This table holds calculated values of the electron affinity, ionisation energy and band gap for 7 films that contain arsenic. The calculations were done in CP2K 2026.2 at the PBE level. The crystal structures used here had been relaxed beforehand with PBEsol.

```json
[
  {"crystal": "Al3AsN2(11-20)", "crystal structure": "P3m1", "film": "6.5 Å", "electron affinity (eV)": 3.9, "ionisation energy (eV)": 4.4, "band gap (eV)": 0.54},
  {"crystal": "GaIn4As4P(010)", "crystal structure": "Imm2", "film": "8.4 Å", "electron affinity (eV)": 4.0, "ionisation energy (eV)": 4.8, "band gap (eV)": 0.81},
  {"crystal": "AlIn2Sb2As(100)", "crystal structure": "Imm2", "film": "4.4 Å", "electron affinity (eV)": 3.6, "ionisation energy (eV)": 4.9, "band gap (eV)": 1.28},
  {"crystal": "Ga2AsN(010)", "crystal structure": "Cm", "film": "10.7 Å", "electron affinity (eV)": 3.9, "ionisation energy (eV)": 5.2, "band gap (eV)": 1.33},
  {"crystal": "Ga5SbAs4(100)", "crystal structure": "Imm2", "film": "4.1 Å", "electron affinity (eV)": 3.6, "ionisation energy (eV)": 5.0, "band gap (eV)": 1.40},
  {"crystal": "Ga2AsP(11-20)", "crystal structure": "P3m1", "film": "3.9 Å", "electron affinity (eV)": 3.8, "ionisation energy (eV)": 5.7, "band gap (eV)": 1.89},
  {"crystal": "AlGaAsN(11-20)", "crystal structure": "P3m1", "film": "3.6 Å", "electron affinity (eV)": 3.1, "ionisation energy (eV)": 5.4, "band gap (eV)": 2.28}
]
```

Crystals with a larger band gap mostly have a smaller electron affinity, although this is a tendency rather than a strict rule. An exception appears with Ga2AsP(11-20) and AlIn2Sb2As(100). The electron affinity of Ga2AsP(11-20) is larger (3.8 eV, against 3.6 eV for AlIn2Sb2As(100)), even though Ga2AsP(11-20) has the larger band gap (1.89 eV, against 1.28 eV). For the 3 crystals that contain aluminium, the mean electron affinity comes to 3.5 eV. The remaining crystals average 3.8 eV.